**Films with (100) faces, with ionisation energy, electron affinity and minimum direct gap**

The table lists ionisation energy, electron affinity and minimum direct gap for 6 films with (100) faces. All values were calculated with LDA in SIESTA 5.4.2. Structures were relaxed beforehand with HSE06, not with the method used here.

```
crystal         crystal structure    film  ionisation energy (eV)  electron affinity (eV)  minimum direct gap (eV)
CdSn4Se5(100)                I4/m   9.3 Å                    4.58                    4.08                    0.839
SrO2(100)                    Cmcm  10.3 Å                    3.91                    1.10                    2.845
AlCu2BS4(100)                 I-4  10.1 Å                    5.64                    4.81                    1.012
SrCu2SiS4(100)              I-42m  15.3 Å                    4.87                    3.32                    1.542
K2S3(100)                  Cmc2_1  10.8 Å                    4.57                    3.21                    1.357
ScHfTaO6(100)              P4_2nm   9.6 Å                    7.87                    4.39                    3.482
```

At 4.81 eV, the electron affinity of AlCu2BS4(100) is the largest in the table. The smallest is that of SrO2(100), at 1.10 eV. A tendency is seen: as the electron affinity rises, the ionisation energy mostly rises with it. Against this trend, the ionisation energy of CdSn4Se5(100) (4.58 eV) is lower than that of SrCu2SiS4(100) (4.87 eV), even though the electron affinity of CdSn4Se5(100) (4.08 eV) is larger than that of SrCu2SiS4(100) (3.32 eV).